### Crystals of space group P-1 that contain oxygen: density, maximum atomic spin moment and mean nearest-neighbour distance

The table below lists density, maximum atomic spin moment and mean nearest-neighbour distance for 10 crystals of space group P-1 that contain oxygen. All values are calculated, using PBEsol in VASP 6.6.1.

| crystal | density (g/cm³) | max. spin moment of an atom (μB) | mean nearest-neighbour distance (Å) |
|---|---|---|---|
| TiTa2NbO8 | 7.652 | 0.090 | 2.005 |
| Zn2CuAs2O8 | 4.979 | 0.596 | 1.766 |
| HfTiTaRuO8 | 7.808 | 0.794 | 1.976 |
| SrV2P4O14 | 3.479 | 1.872 | 1.615 |
| Ba2LaRuO6 | 6.624 | 1.948 | 2.144 |
| NaMn3CrO8 | 3.845 | 2.709 | 1.945 |
| LiMnO2 | 4.325 | 3.423 | 1.941 |
| MnCuO2 | 5.595 | 3.474 | 1.845 |
| La2FeCoO6 | 7.269 | 3.542 | 2.009 |
| SrFe2P4O14 | 3.521 | 4.075 | 1.617 |

There is a rough trend. A larger mean nearest-neighbour distance mostly comes with a higher density. The trend breaks for Ba2LaRuO6 and HfTiTaRuO8. Their mean nearest-neighbour distances are 2.144 Å and 1.976 Å, their densities 6.624 g/cm³ and 7.808 g/cm³. So Ba2LaRuO6 has the larger mean nearest-neighbour distance but a lower density. Another case is NaMn3CrO8 against Zn2CuAs2O8. With 1.945 Å against 1.766 Å, NaMn3CrO8 has the larger mean nearest-neighbour distance. Even so, its density is lower: 3.845 g/cm³ for NaMn3CrO8 and 4.979 g/cm³ for Zn2CuAs2O8. For density, HfTiTaRuO8 is at the top with 7.808 g/cm³. SrV2P4O14 is at the bottom with 3.479 g/cm³.